Here are the Fermi velocity and formation energy of 6 crystals of space group P4_2/mmc, as obtained from PBEsol calculations with VASP.

| crystal | mean Fermi velocity (×10⁵ m/s) | formation energy (eV/atom) |
|---|---|---|
| MoH | 5.07 | 0.1039 |
| CuS | 6.53 | -0.1540 |
| TiH | 2.52 | -0.4392 |
| LiO | 4.42 | -1.1703 |
| GeH | 11.34 | 0.4642 |
| CuSe | 7.72 | -0.0640 |

LiO sits at the low end with a formation energy of -1.1703 eV/atom, and GeH at the high end with 0.4642 eV/atom. There is a tendency for the formation energy to be higher where the Fermi velocity is higher.

An exception to this is CuS compared with MoH. Its Fermi velocity is higher (6.53 ×10⁵ m/s against 5.07 ×10⁵ m/s), and still its formation energy (-0.1540 eV/atom) is lower than that of MoH (0.1039 eV/atom). Split the table into the 3 crystals that contain hydrogen and the others: the mean formation energy is 0.0430 eV/atom for the first group and -0.4628 eV/atom for the second.